# Computed band gaps of selected crystals of two elements

The table lists the band gaps of 11 crystals of two elements, as calculated at the r2SCAN+D3(BJ) level with VASP 6.6.1. Prior to these calculations, the structures were relaxed with PBE+D3(BJ). The column for the mean atomic mass is given by the formula and does not depend on the calculations.

| crystal | mean atomic mass (u) | band gap (eV) |
|---|---|---|
| BiSe (rock salt) | 144 | 0.0 |
| BiSe (NiAs type) | 144 | 0.0 |
| LaBr2 (P6_3/mmc) | 100 | 0.0 |
| BeI2 (Ibam) | 88 | 4.2 |
| InS (rock salt) | 73 | 0.0 |
| Sr2N (R-3m) | 63 | 0.0 |
| BeBr2 (Ibam) | 56 | 5.9 |
| GaS (R-3m) | 51 | 1.9 |
| SiP2 (Pbam) | 30 | 0.8 |
| BeCl2 (Ibam) | 27 | 7.1 |
| BeF2 (Ibam) | 16 | 9.1 |

Descending one group in the series BeF2 9.1 eV, BeCl2 7.1 eV, BeBr2 5.9 eV, BeI2 4.2 eV, with all other elements unchanged, leads to a lower band gap at each step. A tendency is observed for the mean atomic mass to be lower where the band gap is larger. Not every pair fits. For BeI2 the band gap is 4.2 eV and the mean atomic mass is 88 u. For Sr2N they are 0.0 eV and 63 u. The mean atomic mass of BeI2 is higher, although its band gap is larger. The mean band gap is 6.6 eV for the 4 crystals that contain beryllium and 0.4 eV for those that do not.